Below are 11 crystals of two elements. The densities of states near the Fermi level shown for them are LDA results from FLEUR. Before these calculations, the crystal structures had been relaxed. The method for that was r2SCAN. The mean atomic mass is the exception among the columns. It follows from the formula alone.

```
crystal	mean atomic mass (u)	DOS within 0.2 eV of the Fermi level (states/eV per atom)
TiSi2 (Fddd)	34.68	0.376
Fe7Ni2 (P-31m)	56.48	1.343
CrNi4 (I4/m)	57.35	1.263
Al3Ag2 (P-3m1)	59.34	0.337
Ni2Rh7 (P-31m)	93.08	1.732
InSb (I-4m2)	118.29	0.418
Ta2C (CdI2 type)	124.64	0.249
NiIr2 (Immm)	147.71	1.128
TiAu4 (I4/m)	167.15	0.721
PdPb2 (I4/mcm)	173.61	0.503
PtW3 (Pm-3n)	186.65	0.919
```

Sorting by density of states near the Fermi level does not sort the mean atomic mass. The two look unrelated in this set of crystals. Now split the table. 4 crystals contain nickel. Their mean density of states near the Fermi level is 1.366 states/eV per atom. The others average 0.503 states/eV per atom. Ni2Rh7 has the highest density of states near the Fermi level here, 1.732 states/eV per atom. Ta2C has the lowest, 0.249 states/eV per atom.